Using the chgnet package with CHGNet 0.3.0, we computed the surface energy and mean nearest-neighbour distance of 15 films with (100) faces. The table summarizes the results.

| crystal | crystal structure | film | surface energy (J/m²) | mean nearest-neighbour distance (Å) |
|---|---|---|---|---|
| FeNi(100) | P4/nmm | 3.7 Å | 2.0 | 2.4106 |
| NiCu(100) | C2/m | 9.9 Å | 1.6 | 2.4503 |
| ScGaO3(100) | Pnma | 10.8 Å | 0.9 | 1.9683 |
| NbO2(100) | C2/m | 12.4 Å | 0.9 | 1.9421 |
| CaCo2P2(100) | I4/mmm | 7.6 Å | 0.9 | 2.3003 |
| TiIrO4(100) | Cmmm | 12.8 Å | 0.7 | 1.9570 |
| SrCu2O3(100) | Cmmm | 4.0 Å | 0.7 | 1.9809 |
| CaMnSn(100) | P4/nmm | 8.9 Å | 0.6 | 2.8745 |
| Ti4O5(100) | I4/m | 6.6 Å | 0.5 | 1.9718 |
| CaGa(100) | Cmcm | 7.9 Å | 0.5 | 2.8632 |
| BaFeCoAs2(100) | I-4m2 | 7.7 Å | 0.5 | 2.5344 |
| Sr2CdPt2(100) | Immm | 4.5 Å | 0.5 | 2.8160 |
| TaNbO5(100) | Pmn2_1 | 5.8 Å | 0.5 | 1.8824 |
| Li2VAlO4(100) | Pmmn | 4.0 Å | 0.4 | 1.8681 |
| TiVO4(100) | I-4m2 | 3.8 Å | 0.4 | 1.8550 |

The largest mean nearest-neighbour distance in the table belongs to CaMnSn(100) (2.8745 Å), the smallest to TiVO4(100) (1.8550 Å). Here the surface energy does not follow the mean nearest-neighbour distance in any obvious way.